**Computed density of states near the Fermi level and Fermi velocity for crystals of space group R-3m**

For 9 crystals of space group R-3m, we calculated the density of states near the Fermi level and Fermi velocity. The calculations used LDA and were carried out in FLEUR MaX-R8.1. A separate method, r2SCAN+D3(BJ), was used to relax the structures first. The calculations did not produce the mean atomic mass. It follows from the formula of each crystal.

```
crystal,DOS within 0.2 eV of the Fermi level (states/eV per atom),mean atomic mass (u),mean Fermi velocity (×10⁵ m/s)
YCl,1.754,62,0.9
Ba2N,0.667,96,2.8
Ca2P,0.639,37,2.8
Ba2P,0.668,102,2.9
GeSe2,0.442,77,3.5
Mo2N,0.572,69,4.1
Ca2N,0.305,31,4.5
HfTe2,0.273,145,4.6
TaSe2,0.563,113,4.8
```

Crystals with a higher density of states near the Fermi level tend to have a lower Fermi velocity. TaSe2 and Ca2N break the pattern. The density of states near the Fermi level of TaSe2, 0.563 states/eV per atom, is higher than the 0.305 states/eV per atom of Ca2N. Even so, its Fermi velocity is higher: 4.8 ×10⁵ m/s against 4.5 ×10⁵ m/s. Of all the crystals here, YCl has the highest density of states near the Fermi level, at 1.754 states/eV per atom. HfTe2 has the lowest, at 0.273 states/eV per atom.